Results for crystals of space group C2/m: density, Young's modulus, Debye temperature and longitudinal speed of sound

This table gives the density, Young's modulus, Debye temperature and longitudinal speed of sound for 11 crystals of space group C2/m. The values come from calculations with PBEsol, done in the unnamed code.

```
crystal      density (g/cm³)  Young's modulus (GPa)  elastic Debye temperature (K)  longitudinal speed of sound (km/s)
In2Ag3BiO6               7.6                   75.5                            255                               4.454
Rb2CuAuO2                5.1                   20.2                            139                               2.460
GeSn2Te2Se2              6.3                   36.6                            162                               3.254
InCuSe2                  6.9                   63.7                            227                               3.842
Mg6Se5S                  4.0                  111.6                            411                               5.638
Y3Sc2InN6                5.9                  291.3                            628                               7.566
Tl2BiSbTe4               7.8                   53.8                            171                               2.866
PbSbS2Br                 5.7                   40.6                            183                               3.056
Ba2Nb2O7                 4.3                   42.3                            234                               4.140
Y3Sc2AlN6                5.2                  305.5                            696                               8.206
NbWSi4                   7.8                  395.0                            634                               7.440
```

No clear link between the Young's modulus and the density can be seen here.